### Calculated values of mean nearest-neighbour distance, transverse speed of sound, minimum direct gap and Young's modulus across crystals that contain tellurium

The table that follows reports the mean nearest-neighbour distance, transverse speed of sound, minimum direct gap and Young's modulus of 8 crystals that contain tellurium, each calculated with LDA in SIESTA.

```
crystal             mean nearest-neighbour distance (Å)  transverse speed of sound (km/s)  minimum direct gap (eV)  Young's modulus (GPa)
Al2Cu2TeS3 (C2)                                   2.298                              2.76                    1.354                  87.18
CaTe (rock salt)                                  3.116                              2.47                    2.613                  69.75
Mg3CdTe4 (P-43m)                                  2.774                              1.72                    1.942                  35.24
ZnCd3Te4 (P-43m)                                  2.668                              1.62                    0.815                  42.48
Cd3Te2Se (Imm2)                                   2.671                              1.58                    0.536                  40.28
Cd2TeSe (R3m)                                     2.656                              1.56                    0.179                  40.08
CdTe (wurtzite)                                   2.790                              1.51                    0.735                  37.17
ZnCd2Hg2Te5 (Imm2)                                2.744                              1.47                    0.173                  40.58
```

In general, the minimum direct gap is larger where the transverse speed of sound is higher, although the trend is not strict. Compare Al2Cu2TeS3 with CaTe. The transverse speed of sound is higher for Al2Cu2TeS3 (2.76 km/s against 2.47 km/s), but the minimum direct gap of Al2Cu2TeS3 is smaller (1.354 eV against 2.613 eV). Among these crystals, Al2Cu2TeS3 has the highest transverse speed of sound at 2.76 km/s, while ZnCd2Hg2Te5 has the lowest at 1.47 km/s.